## Calculated elastic constant C11 and shear modulus for crystals of three elements

Each of the 14 crystals of three elements in the table has its elastic constant C11 and shear modulus listed, as calculated with MACE-MPA-0 in MACE.

```
crystal                   C11 (GPa)  shear modulus (GPa)
YAlO3 (cubic perovskite)      346.3                  128
LiTaO3 (R-3)                  205.6                   38
TaAlCo4 (F-43m)               306.5                   77
MgAl2O4 (spinel)              264.7                   99
MgHg3S4 (P3m1)                 70.7                   14
TaCr2W2 (I4/mmm)              477.1                   95
PdPtSi (P3m1)                 257.8                   56
CoCuRu (I4mm)                 299.7                   86
In2AsP (I-42d)                 81.9                   25
La3YN (Pm-3m)                  73.8                   28
HfVO4 (P-42_1m)               261.5                   90
VBO3 (R-3c)                   345.2                   74
InBSb2 (P3m1)                  58.5                   18
TiSiO4 (P-42_1m)              341.8                  152
```

In most pairs, the crystal with the higher shear modulus also has the higher elastic constant C11. An exception appears with MgAl2O4 (shear modulus 99 GPa, elastic constant C11 264.7 GPa) and VBO3 (shear modulus 74 GPa, elastic constant C11 345.2 GPa): the crystal with the higher shear modulus, MgAl2O4, has the lower elastic constant C11. We find a further exception in TiSiO4 and TaCr2W2. Here TiSiO4 has the higher shear modulus, 152 GPa versus 95 GPa, while its elastic constant C11 of 341.8 GPa is lower than the value of 477.1 GPa for TaCr2W2. For the elastic constant C11, the two ends of the table are InBSb2 at 58.5 GPa and TaCr2W2 at 477.1 GPa.